**Table of distance to the site's neighbours and substitution energy for indium-doped crystals that contain aluminium**

This table reports the distance to the site's neighbours and substitution energy of 13 indium-doped crystals that contain aluminium, calculated with r2SCAN using VASP.

| crystal | crystal structure | defect | mean distance to neighbours (Å) | substitution energy (eV) |
|---|---|---|---|---|
| Mg16ScAl12 | I-43m | In-doped, cell of 29 atoms | 3.2648 | 0.190 |
| Al3Pt2 | P-3m1 | In-doped, cell of 30 atoms | 2.8827 | 1.131 |
| TiTaAl6 | Cmmm | In-doped, cell of 32 atoms | 2.8743 | 1.067 |
| AlRu | CsCl type | In-doped, cell of 32 atoms | 2.7524 | 0.986 |
| ZrAl2 | P6_3/mmc | In-doped, cell of 36 atoms | 2.7220 | 0.800 |
| Al4GaSb2As3 | Imm2 | In-doped, cell of 30 atoms | 2.6784 | 0.331 |
| AlGeP | P3m1 | In-doped, cell of 24 atoms | 2.5769 | 1.168 |
| SrAlSi | P-6m2 | In-doped, cell of 24 atoms | 2.5611 | 0.169 |
| Al5B2As5P2 | R3m | In-doped, cell of 42 atoms | 2.5459 | 0.957 |
| AlGaAsP | P3m1 | In-doped, cell of 32 atoms | 2.5448 | 0.492 |
| Al2CdSnO6 | P-3m1 | In-doped, cell of 40 atoms | 2.1645 | −2.303 |
| ZnAl2O4 | spinel | In-doped, cell of 28 atoms | 2.1237 | 4.818 |
| KAlSiO4 | P6_3 | In-doped, cell of 42 atoms | 2.0110 | 8.252 |

For these entries, knowing the substitution energy does not allow the distance to the site's neighbours to be judged in any clear way. Across the table, the substitution energy ranges from −2.303 eV for In-doped Al2CdSnO6 to 8.252 eV for In-doped KAlSiO4.